This table covers 10 crystals that contain magnesium. It shows the effective electron mass and formation energy of each. The values were computed with PBEsol, using Quantum ESPRESSO.

```json
[
  {"crystal": "MgZn2CdSe4 (P3m1)", "electron mass (mₑ)": 0.10, "formation energy (eV/atom)": -0.750},
  {"crystal": "MgZnCd2S4 (Cm)", "electron mass (mₑ)": 0.17, "formation energy (eV/atom)": -0.858},
  {"crystal": "Mg3Te2Se (Imm2)", "electron mass (mₑ)": 0.17, "formation energy (eV/atom)": -0.941},
  {"crystal": "MgZnAl4Se8 (F-43m)", "electron mass (mₑ)": 0.19, "formation energy (eV/atom)": -0.873},
  {"crystal": "Mg2ZnCdO4 (R-3m)", "electron mass (mₑ)": 0.25, "formation energy (eV/atom)": -1.966},
  {"crystal": "MgZnGe2O6 (C2/c)", "electron mass (mₑ)": 0.31, "formation energy (eV/atom)": -1.921},
  {"crystal": "MgAl4CdO8 (F-43m)", "electron mass (mₑ)": 0.34, "formation energy (eV/atom)": -2.766},
  {"crystal": "MgZn3Si4N8 (P1)", "electron mass (mₑ)": 0.34, "formation energy (eV/atom)": -1.023},
  {"crystal": "MgHf2O5 (Cmcm)", "electron mass (mₑ)": 0.48, "formation energy (eV/atom)": -3.400},
  {"crystal": "Mg4HfTiSe8 (P222_1)", "electron mass (mₑ)": 0.94, "formation energy (eV/atom)": -1.167}
]
```

- The largest effective electron mass belongs to Mg4HfTiSe8, with 0.94 mₑ. The smallest belongs to MgZn2CdSe4, with 0.10 mₑ.
- The formation energy mostly falls as the effective electron mass grows. A few crystals may break this pattern.
- MgZn3Si4N8 and Mg2ZnCdO4 go against this tendency. MgZn3Si4N8 has the larger effective electron mass, 0.34 mₑ against 0.25 mₑ. Yet its formation energy is higher, -1.023 eV/atom against -1.966 eV/atom.
- Compare also Mg4HfTiSe8 with MgAl4CdO8. The effective electron mass is larger for Mg4HfTiSe8, at 0.94 mₑ against 0.34 mₑ. The formation energy does not follow. For Mg4HfTiSe8 it is -1.167 eV/atom, and for MgAl4CdO8 it is -2.766 eV/atom, so it is higher for Mg4HfTiSe8.
- The mean effective electron mass is 0.23 mₑ for the 6 crystals that contain zinc. It is 0.48 mₑ for the others.